The table lists work function and density of states near the Fermi level for 7 films with (001) faces, all calculated at the optB86b-vdW level with VASP 6.6.1. Structures used here were first relaxed at the LDA level.

```
crystal       crystal structure                     film  work function (eV)  DOS within 0.2 eV of the Fermi level (states/eV per atom)
AgPtMo2(001)                  –  10 Å, Ag at the surface                5.07                                                        1.0
PtMo(001)                     –  10 Å, Pt at the surface                5.27                                                        0.9
PtIrMo2(001)                  –  10 Å, Ir at the surface                5.26                                                        0.8
AlMoSi(001)                   –   8 Å, Al at the surface                3.49                                                        0.7
TiSi2(001)                 Fddd                    8.4 Å                3.90                                                        0.7
PtMo2Ge(001)                  –  10 Å, Ge at the surface                4.77                                                        0.7
LiAg2(001)                 P2/m                   20.2 Å                3.55                                                        0.3
```

Crystals with a higher density of states near the Fermi level mostly have a larger work function as well, though not in every case. AgPtMo2(001) and PtMo(001) go against this: AgPtMo2(001) has the higher density of states near the Fermi level (1.0 states/eV per atom against 0.9 states/eV per atom), yet its work function is smaller, 5.07 eV against 5.27 eV. The 4 crystals that contain platinum have a mean density of states near the Fermi level of 0.8 states/eV per atom. The others average 0.6 states/eV per atom.